### Computed values for crystals that contain bismuth: volume per atom and formation energy

The table below gives the volume per atom and formation energy of 17 crystals that contain bismuth, calculated with MACE-MPA-0+D3(BJ) in MACE. The mean atomic mass is not a calculated result but follows from the formula.

| crystal | volume per atom (Å³) | mean atomic mass (u) | formation energy (eV/atom) |
|---|---|---|---|
| BiSbTe3 (R3m) | 32.729 | 143 | −0.20 |
| Bi4Te3S3 (P2/m) | 30.003 | 131 | −0.32 |
| MnBi2Te2Se2 (R3m) | 28.155 | 127 | −0.34 |
| Bi4Sb4TeSe5S6 (Pm) | 26.505 | 102 | −0.38 |
| BiSb3S6 (Cm) | 24.244 | 77 | −0.38 |
| InBiSe3 (R3m) | 26.680 | 112 | −0.50 |
| BiBr (C2/m) | 35.566 | 144 | −0.68 |
| AgBiH4O4 (P2/m) | 11.125 | 38 | −1.01 |
| In2Ag3BiO6 (C2/m) | 16.058 | 72 | −1.10 |
| CdBiBrO2 (P2_1/m) | 20.074 | 87 | −1.36 |
| LiBiCl4 (C2/m) | 25.511 | 60 | −1.46 |
| Rb3BiCl6 (Fm-3m) | 37.757 | 68 | −1.78 |
| Nb2PbBi2O9 (I4/mmm) | 13.821 | 68 | −2.11 |
| NbBiO4 (P-1) | 13.768 | 61 | −2.28 |
| AlBiO3 (R3c) | 11.262 | 57 | −2.34 |
| Ba2TaBiO6 (Amm2) | 16.815 | 76 | −2.68 |
| Ba2TaBiO6 (Fm-3m) | 16.217 | 76 | −2.76 |

The formation energy ranges from −2.76 eV/atom for Ba2TaBiO6 (Fm-3m) to −0.20 eV/atom for BiSbTe3. There is a general tendency for a higher mean atomic mass to be accompanied by a higher formation energy.

Ba2TaBiO6 (Amm2) is an exception: its mean atomic mass is higher than that of AgBiH4O4 (76 u against 38 u), yet its formation energy is lower (−2.68 eV/atom against −1.01 eV/atom). Taking the 8 crystals that contain oxygen separately gives a mean formation energy of −1.96 eV/atom, while the remaining crystals average −0.67 eV/atom. BiSb3S6 and Ba2TaBiO6 (Amm2) have nearly the same mean atomic mass (77 u and 76 u) but clearly different formation energies (−0.38 eV/atom and −2.68 eV/atom).